So far I have finished 13 point defects in crystals that contain nickel. The table shows their distance to the site's neighbours and change in volume per atom, all calculated with SevenNet-l3i5 in SevenNet.

```
crystal    crystal structure                      defect  mean distance to neighbours (Å)  change in volume (%)
NiBi               NiAs type                    6.25% Sb                           2.6439                  -0.7
Ni3Pt             Cu3Au type  Pd-doped, cell of 32 atoms                           2.6328                   1.2
CoNi4Ru3                P2/m  Rh-doped, cell of 32 atoms                           2.6237                   1.6
AlNi                    R-3m  Co-doped, cell of 32 atoms                           2.6112                   0.0
CoNi3Si8                Cmmm  Ag-doped, cell of 24 atoms                           2.5968                   5.8
NiCu6Pt               P4/mmm  Zn-doped, cell of 32 atoms                           2.5914                   0.4
VNiSi                  P-62m                    16.7% Sb                           2.5801                   5.0
Co2NiCu3               P-3m1                    12.5% Pd                           2.5551                   1.2
Fe2Co3Ni3               P4mm                    12.5% Ru                           2.5307                   0.8
Ni5Cu3                I4/mmm                    16.7% Mn                           2.4971                   0.2
Ni7Si4                 P-6m2  Zn-doped, cell of 33 atoms                           2.3334                   0.7
FeNiB2                  Amm2  Ag-doped, cell of 24 atoms                           2.3327                   4.8
Mg3Ni20B6              Fm-3m  Co-doped, cell of 29 atoms                           2.0840                  -0.1
```

Of the crystals in the table, Ag-doped CoNi3Si8 has the largest change in volume per atom (5.8 %) and NiBi with 6.25% Sb the smallest change in volume per atom (-0.7 %). As far as these results go, there is no clear link between distance to the site's neighbours and change in volume per atom. I split the table: the mean change in volume per atom is 3.8 % for the 3 crystals that contain silicon and 0.9 % for the remaining ones.